### Maximum gap near the Fermi level, change in volume per atom and distance to the site's neighbours for point defects in crystals that contain nitrogen

This table gives the maximum gap near the Fermi level, change in volume per atom and distance to the site's neighbours of 11 point defects in crystals that contain nitrogen. Every value was computed with PBEsol using VASP 6.6.1.

```
crystal    crystal structure                                                               defect  max. gap near the Fermi level (eV)  change in volume (%)  mean distance to neighbours (Å)
YSc2In3N6                 Cm                                                              16.7% O                               0.724                 1.996                             2.41
InAlN2                  P3m1                   5.56% Si, +1.6% biaxial strain in the (0001) plane                               0.219                 2.021                             2.39
Y3Sc2InN6               Pmm2                                                              16.7% O                               0.561                -1.070                             2.36
Sc4InN5                 R-3m                                                                20% O                               0.699                -0.627                             2.27
Sc3GaN4                 Pmmm                                                              6.25% O                               0.577                -0.333                             2.26
Al2PN                     Cm                                            C-doped, cell of 36 atoms                               1.966                -2.571                             2.04
GaN                   Cmc2_1                     25% C, −1.5% biaxial strain in the (11-20) plane                               1.760                 0.785                             1.95
YAl5N6                  P3m1                                           Ge-doped, cell of 36 atoms                               1.816                 0.844                             1.90
MgSiN2                 I-42d                                                               25% Al                               3.277                 2.941                             1.87
AlBN2                   C222     O-doped, +3% biaxial strain in the (110) plane, cell of 32 atoms                               2.219                 0.625                             1.87
Al3BN4                 P-42m  Si-doped, +2.4% biaxial strain in the (001) plane, cell of 32 atoms                               2.311                 1.381                             1.74
```

As a rule, though not always, the entries with a larger distance to the site's neighbours show a smaller maximum gap near the Fermi level. Consider YSc2In3N6 with 16.7% O and Y3Sc2InN6 with 16.7% O. Although the distance to the site's neighbours of YSc2In3N6 with 16.7% O is larger (2.41 Å against 2.36 Å), its maximum gap near the Fermi level is larger: 0.724 eV against 0.561 eV. Of the entries, 4 contain indium. Their mean distance to the site's neighbours is 2.36 Å, against 1.95 Å for the remainder. Values of distance to the site's neighbours range from 1.74 Å for Si-doped Al3BN4 up to 2.41 Å for YSc2In3N6 with 16.7% O.